This table lists 11 point defects in crystals that contain sulfur. For each one it gives the distance to the site's neighbours and substitution energy. All values were calculated with SevenNet-l3i5 in SevenNet.

```
crystal,crystal structure,defect,mean distance to neighbours (Å),substitution energy (eV)
MgSn2Se2S,P-3m1,"N-doped, cell of 24 atoms",2.830,2.234
Mg2SeS,P3m1,"P-doped, cell of 32 atoms",2.458,2.088
MgSnP2S6,–,"Hg-doped, sheet, cell of 30 atoms",2.532,1.946
Hf3TeS5,–,"Sb-doped, sheet, cell of 36 atoms",2.939,1.557
MgZn2Cd2S5,R3m,"Te-doped, cell of 40 atoms",2.671,1.467
HfTaNb2S8,–,"Te-doped, sheet, cell of 36 atoms",2.801,0.831
PtS,P4_2/mmc,"As-doped, −1% biaxial strain in the (001) plane, cell of 32 atoms",2.386,0.730
GeSeS,–,"As-doped, sheet, cell of 36 atoms",2.598,0.730
PtSeS,–,"P-doped, sheet, cell of 36 atoms",2.312,0.038
CdS,Imm2,"Mn-doped, −1% biaxial strain in the (110) plane, cell of 32 atoms",2.420,-0.018
Ga2HgS4,I-4,"Al-doped, cell of 35 atoms",2.310,-1.871
```

Now compare the substitution energy with the distance to the site's neighbours. A higher substitution energy mostly comes with a larger distance to the site's neighbours. The trend isn't perfect. Compare P-doped Mg2SeS with Te-doped HfTaNb2S8. Substitution energy: 2.088 eV and 0.831 eV. Distance to the site's neighbours: 2.458 Å and 2.801 Å. So P-doped Mg2SeS has the higher substitution energy, but its distance to the site's neighbours is smaller. Another exception is Hg-doped MgSnP2S6 and Te-doped MgZn2Cd2S5. Of the two, Hg-doped MgSnP2S6 has the higher substitution energy, 1.946 eV to 1.467 eV. Yet the distance to the site's neighbours of Hg-doped MgSnP2S6 is smaller, 2.532 Å to 2.671 Å. For the distance to the site's neighbours, the two ends are Sb-doped Hf3TeS5 at 2.939 Å and Al-doped Ga2HgS4 at 2.310 Å.